Here we have 6 crystals that contain selenium, and for each one the table lists the Young's modulus, transverse speed of sound and effective hole mass, which we calculated with r2SCAN in VASP 6.6.1.

```
crystal,structure,Young's modulus (GPa),transverse speed of sound (km/s),hole mass (mₑ)
K3SeF,Pm-3m,40.7,2.464,0.93
MgSe,wurtzite,47.3,2.318,0.63
Be2Cd3Se4S,I-4m2,62.5,2.148,0.36
AlCdCuHgSe4,I-4,57.0,1.890,0.21
In2Ag2TeSe3,C2,37.8,1.556,0.15
TlAgSe,Pnma,36.0,1.228,0.60
```

Now compare transverse speed of sound with effective hole mass: crystals with a higher transverse speed of sound mostly have a larger effective hole mass too. If you compare AlCdCuHgSe4 with TlAgSe, it goes against the trend. AlCdCuHgSe4 has the higher transverse speed of sound (1.890 km/s against 1.228 km/s), and still its effective hole mass (0.21 mₑ) is smaller than that of TlAgSe (0.60 mₑ). Among these crystals, K3SeF has the largest effective hole mass, 0.93 mₑ, while In2Ag2TeSe3 has the smallest, 0.15 mₑ.

Whether all of these crystals can be made is a separate question that calculations of this kind do not answer, since some exist only on paper.